Worked example: maximum zone-centre phonon frequency without LO shift and Poisson's ratio of crystals of space group Cm

Let us work through a set of 8 crystals of space group Cm. Their maximum zone-centre phonon frequency without LO shift and Poisson's ratio were calculated with SevenNet 0.13.0 at the SevenNet-l3i5 level and are listed below.

| crystal | max. phonon at Γ, no LO shift (cm⁻¹) | Poisson's ratio |
|---|---|---|
| YScGa4N6 | 626.14 | 0.3270 |
| Mg2Cd2SeS3 | 306.86 | 0.3523 |
| Al2CoNi | 382.37 | 0.3389 |
| CoCu | 284.23 | 0.3572 |
| MgCuO2 | 536.46 | 0.4064 |
| MgZn5O6 | 550.60 | 0.3571 |
| AlGa5SbN5 | 779.27 | 0.2911 |
| In5BN6 | 752.27 | 0.3145 |

Of all the crystals listed, AlGa5SbN5 has the highest maximum zone-centre phonon frequency without LO shift, 779.27 cm⁻¹, while CoCu has the lowest, 284.23 cm⁻¹. Here the two properties run against each other: where the Poisson's ratio is higher, the maximum zone-centre phonon frequency without LO shift is usually lower. An exception appears with MgCuO2 and Mg2Cd2SeS3. Although MgCuO2 has the higher Poisson's ratio (0.4064 against 0.3523), its maximum zone-centre phonon frequency without LO shift of 536.46 cm⁻¹ is higher than the 306.86 cm⁻¹ of Mg2Cd2SeS3.